For 9 films with (110) faces, the table gives the work function, density of states near the Fermi level and mean nearest-neighbour distance as calculated with PBEsol using VASP 6.6.1.

| crystal | crystal structure | film | work function (eV) | DOS within 0.2 eV of the Fermi level (states/eV per atom) | mean nearest-neighbour distance (Å) |
|---|---|---|---|---|---|
| Li(110) | – | 11 Å, Li at the surface | 2.98 | 0.5 | 3.02 |
| AlSb(110) | Cmcm | 16.7 Å | 4.69 | 0.4 | 2.77 |
| TiNb(110) | I4_1/amd | 9.1 Å | 4.58 | 1.6 | 2.68 |
| PdRh(110) | P4/mmm | 7.7 Å | 5.25 | 1.8 | 2.64 |
| ZnIrRuSn(110) | P4mm | 6.6 Å | 4.82 | 1.0 | 2.61 |
| AlPd(110) | – | 9 Å, Al at the surface | 4.83 | 0.4 | 2.57 |
| Al2NiRh(110) | P4/mmm | 10.4 Å | 4.84 | 0.5 | 2.48 |
| FeNi2Pt(110) | Pmmm | 4.2 Å | 5.23 | 1.1 | 2.44 |
| FeCo(110) | – | 8 Å, Fe at the surface | 4.98 | 0.7 | 2.38 |

- Li(110) has the largest mean nearest-neighbour distance in the table (3.02 Å). The smallest belongs to FeCo(110) (2.38 Å).
- In most cases, a crystal with a larger work function has a smaller mean nearest-neighbour distance.
- One exception is PdRh(110). It has a larger work function than Al2NiRh(110), 5.25 eV against 4.84 eV, but a larger mean nearest-neighbour distance, 2.64 Å against 2.48 Å.